The following 8 crystals of space group P6_3/mmc were calculated with PBEsol in Quantum ESPRESSO 7.5. The table gives their minimum direct gap, formation energy, mean nearest-neighbour distance and density.

| crystal | minimum direct gap (eV) | formation energy (eV/atom) | mean nearest-neighbour distance (Å) | density (g/cm³) |
|---|---|---|---|---|
| ScInO3 | 2.346 | -2.59 | 2.08 | 5.4 |
| SrIF | 3.589 | -2.92 | 2.77 | 5.1 |
| BaCO3 | 4.277 | -2.27 | 1.58 | 4.7 |
| SrBrF | 4.846 | -3.13 | 2.69 | 4.6 |
| Sc2GaN3 | 1.493 | -1.37 | 2.08 | 4.5 |
| Mg4Ga2O7 | 2.741 | -2.37 | 1.96 | 4.0 |
| SrClF | 5.439 | -3.25 | 2.63 | 3.9 |
| Rb2S | 2.057 | -0.98 | 3.32 | 3.6 |

Across the table, SrClF is at the top end of the minimum direct gap range with 5.439 eV, and Sc2GaN3 is at the bottom end with 1.493 eV. Ranked by formation energy, the crystals largely fall in the reverse order in minimum direct gap, but the match is not exact. One exception is BaCO3 compared with ScInO3. Its formation energy of -2.27 eV/atom exceeds the -2.59 eV/atom of ScInO3, while its minimum direct gap of 4.277 eV is larger than the 2.346 eV of ScInO3. The minimum direct gap decreases monotonically along the group series SrClF 5.439 eV, SrBrF 4.846 eV, SrIF 3.589 eV. Of the crystals listed, 3 contain fluorine. Their mean minimum direct gap is 4.625 eV, while the others average 2.583 eV.